Table of volume per atom and density for crystals that contain cadmium

The table lists the volume per atom and density of 14 crystals that contain cadmium, calculated with PBE in VASP.

| crystal | structure | volume per atom (Å³) | density (g/cm³) |
|---|---|---|---|
| CdS4 | P-3m1 | 19.47 | 4.105 |
| MgCd3S4 | I4/mmm | 20.20 | 5.033 |
| CdSi2 | CdI2 type | 20.21 | 4.617 |
| CdS | Pmmn | 20.83 | 5.758 |
| CdCl3 | Pm-3n | 21.30 | 4.264 |
| Cd3SnS4 | I4/mmm | 21.76 | 5.572 |
| ZnCd2S | P6_3/mmc | 21.95 | 6.095 |
| Ga2Cd | antifluorite | 23.12 | 6.030 |
| Cd7S | I-43m | 23.51 | 7.230 |
| Cd2S | P6/mmm | 23.71 | 5.997 |
| Mg4Cd | P1 | 24.40 | 2.853 |
| Cd3Br2 | R-3m | 31.26 | 5.281 |
| MgCd3Te4 | Cm | 35.86 | 5.047 |
| CdI2 | CdI2 type | 40.68 | 4.983 |

Volume per atom ranges from 19.47 Å³ for CdS4 to 40.68 Å³ for CdI2. No clear link between volume per atom and density appears here. Rule: density = mean atomic mass / volume per atom. For u and Å³, the factor 1.6605 converts the result to g/cm³.